Maximum shift of a host atom, outward shift of the neighbours and defect formation energy of aluminium vacancies: calculated values

In the table, calculated values of the maximum shift of a host atom, outward shift of the neighbours and defect formation energy are given for 11 aluminium vacancies. The calculations were performed with VASP at the PBEsol level.

| crystal | crystal structure | defect | max. shift of a host atom (Å) | mean outward shift of neighbours (Å) | defect formation energy (eV) |
|---|---|---|---|---|---|
| Y2AlN3 | R3 | Al vacancy (site 2 of 2), cell of 23 atoms | 0.53 | 0.48 | 7.6 |
| AlGaPN | Pmm2 | Al vacancy, cell of 31 atoms | 0.64 | 0.32 | 3.6 |
| AlGaIn2N4 | P3m1 | Al vacancy, cell of 31 atoms | 0.32 | 0.25 | 8.5 |
| MgAl4CuO8 | F-43m | Al vacancy, cell of 27 atoms | 0.21 | 0.19 | 11.1 |
| ZnAl2S4 | spinel | Al vacancy, cell of 27 atoms | 0.18 | 0.07 | 6.3 |
| Al7GaAs8 | C2/m | Al vacancy (site 4 of 4), cell of 31 atoms | 0.21 | 0.03 | 1.8 |
| HfAl3 | I4/mmm | Al vacancy (site 2 of 3), cell of 31 atoms | 0.07 | -0.03 | 1.4 |
| Al5GaP6 | P3m1 | Al vacancy (site 5 of 5), cell of 35 atoms | 0.20 | -0.18 | 5.0 |
| GaAl3As4 | R3m | Al vacancy (site 3 of 3), −2% biaxial strain in the (0001) plane, cell of 31 atoms | 0.28 | -0.20 | 3.6 |
| Nb2Al | P6_3/mmc | Al vacancy, cell of 35 atoms | 0.75 | -0.21 | 1.2 |
| Al2Ga6AsP7 | P3m1 | Al vacancy (next to 4 P), cell of 47 atoms | 0.24 | -0.22 | 4.8 |

Within this table, the outward shift of the neighbours shows no recognisable trend with the maximum shift of a host atom. Of all entries, the Al vacancy in Nb2Al has the largest maximum shift of a host atom and the Al vacancy in HfAl3 the smallest, with 0.75 Å and 0.07 Å respectively. The mean maximum shift of a host atom is 0.50 Å for the 3 crystals that contain nitrogen and 0.27 Å for those that do not.

The defects are treated as neutral, and their energies refer to atoms exchanged with the pure elements.